**Table of degree of spin polarisation near the Fermi level and net spin moment per atom for crystals of two elements**

I used VASP with r2SCAN to calculate the degree of spin polarisation near the Fermi level and net spin moment per atom of 8 crystals of two elements, and the table lists the results. I took the structures from an earlier relaxation with PBE.

| crystal | degree of spin polarisation (%) | net moment per atom (μB) |
|---|---|---|
| PrZn5 (P6/mmm) | 48 | 0.40 |
| NiPt3 (Cu3Au type) | 42 | 0.00 |
| Co3Ir2 (Immm) | 35 | 1.24 |
| FeNi3 (Cu3Au type) | 58 | 1.31 |
| Ni2Pt (P2_1/m) | 64 | 0.67 |
| NiRu (P3m1) | 19 | 0.37 |
| TaCo2 (cubic Laves) | 23 | 1.03 |
| FeSb2 (Pnnm) | 59 | 0.38 |

Sorting the crystals by degree of spin polarisation near the Fermi level does not bring their net spin moments per atom into any recognizable pattern. Among these crystals, the degree of spin polarisation near the Fermi level reaches its maximum of 64 % for Ni2Pt and its minimum of 19 % for NiRu.